Ran 11 films with (100) faces in VASP 6.6.1 with LDA. The table lists the resulting density of states near the Fermi level and mean nearest-neighbour distance.

```
crystal        crystal structure    film  DOS within 0.2 eV of the Fermi level (states/eV per atom)  mean nearest-neighbour distance (Å)
MgSn(100)                   Pmmn   5.3 Å                                                      0.449                               2.8955
LaNiBN(100)               P4/nmm   5.6 Å                                                      0.529                               1.8127
Sn(100)                 I4_1/amd  11.6 Å                                                      0.546                               2.9354
Sc2Ni2Sn(100)             P4/mbm  10.5 Å                                                      0.574                               2.5381
NiPtSi2(100)              Pmn2_1   3.5 Å                                                      0.733                               2.3392
Ti3MoN2(100)                Imm2   8.2 Å                                                      0.756                               1.9976
VIrO4(100)                  Cmmm   6.3 Å                                                      0.817                               1.8577
Ru5Si3(100)                 Pbam  13.0 Å                                                      0.849                               2.3790
Pd4S(100)                P-42_1c   5.1 Å                                                      1.020                               2.2591
NiRu(100)                   C2/m   4.2 Å                                                      1.758                               2.4755
PdPt(100)                 P4/nmm   8.2 Å                                                      2.049                               2.6549
```

Checked density of states near the Fermi level against mean nearest-neighbour distance. No clear relation in this set. The mean nearest-neighbour distance of Sn(100) is the largest here, 2.9354 Å. That of LaNiBN(100) is the smallest, 1.8127 Å.